Results for crystals that contain aluminium: quasiparticle mass enhancement, Sommerfeld coefficient and maximum lasting d-shell moment

Using w2dynamics 1.1.5 on the bands of Quantum ESPRESSO 7.5 at the PBEsol+DMFT level, I obtained the quasiparticle mass enhancement, Sommerfeld coefficient and maximum lasting d-shell moment of 9 crystals that contain aluminium, as listed below. The structures used here had already been relaxed with PBEsol. DMFT describes the paramagnet at 600 K.

| crystal | mass enhancement | Sommerfeld coefficient γ (mJ/(K²·mol of atoms)) | max. lasting moment of a d shell (μB) |
|---|---|---|---|
| Mn3Al (P6_3/mmc) | 3.21 | 15.995 | 1.4 |
| Al3Fe4 (I4/mmm) | 2.98 | 21.290 | 1.3 |
| Al3Co4 (I4/mmm) | 2.35 | 13.751 | 0.7 |
| Ti2Al5Co (P4/mmm) | 1.45 | 2.596 | 0.5 |
| Mn4Al3 (I4/mmm) | 1.51 | 3.223 | 0.4 |
| TaAlCoIr (P4mm) | 1.17 | 1.545 | 0.2 |
| AlNiCuIr (Pmmm) | 1.17 | 1.063 | 0.1 |
| Zr3Al3Ag2Pd (P-62m) | 1.00 | 1.186 | 0.0 |
| Al3Pd5 (Cmmm) | 1.02 | 0.814 | 0.0 |

Crystals with a larger quasiparticle mass enhancement mostly have a larger maximum lasting d-shell moment as well. I note an exception in Mn4Al3 and Ti2Al5Co: Mn4Al3 has the larger quasiparticle mass enhancement (1.51, against 1.45 for Ti2Al5Co), while its maximum lasting d-shell moment of 0.4 μB is smaller than the 0.5 μB of Ti2Al5Co.